Calculated mean nearest-neighbour distance, density and minimum direct gap of crystals that contain selenium

For 13 crystals that contain selenium, the mean nearest-neighbour distance, density and minimum direct gap below were calculated with TM in VASP. The mean atomic mass follows directly from the formula and is not a calculated value.

```
crystal      structure  mean nearest-neighbour distance (Å)  density (g/cm³)  mean atomic mass (u)  minimum direct gap (eV)
Pb4TeSe3          Cmmm                                 3.08              8.2                 149.2                      0.3
In2Se2S             Cm                                 2.54              5.0                  83.9                      0.5
BeCd5Te4Se2       P3m1                                 2.65              5.7                 103.3                      0.5
MgHgSe2          P-4m2                                 2.60              5.8                  95.7                      0.6
HgPbSe2          P-4m2                                 2.78              6.9                 141.4                      0.7
TaCu3Se4         P-43m                                 2.40              6.7                  85.9                      0.9
LaNbSe4         I4_1/a                                 2.52              5.4                  91.3                      0.9
Zn3CdSe4         P-4m2                                 2.47              5.4                  78.1                      1.2
LiInSe2           R-3m                                 2.75              5.5                  69.9                      1.3
Al2Se2S             Cm                                 2.32              3.5                  48.8                      1.4
Ag2Se            Pn-3m                                 2.43              5.6                  98.2                      1.5
Rb2SeCl6         Fm-3m                                 2.65              3.2                  51.4                      2.7
CaMg3Se4            Cm                                 2.58              3.2                  53.6                      2.7
```

As a tendency, the mean atomic mass is lower where the minimum direct gap is larger. Ag2Se breaks this tendency: its minimum direct gap is larger than that of In2Se2S (1.5 eV against 0.5 eV), yet its mean atomic mass is higher (98.2 u against 83.9 u).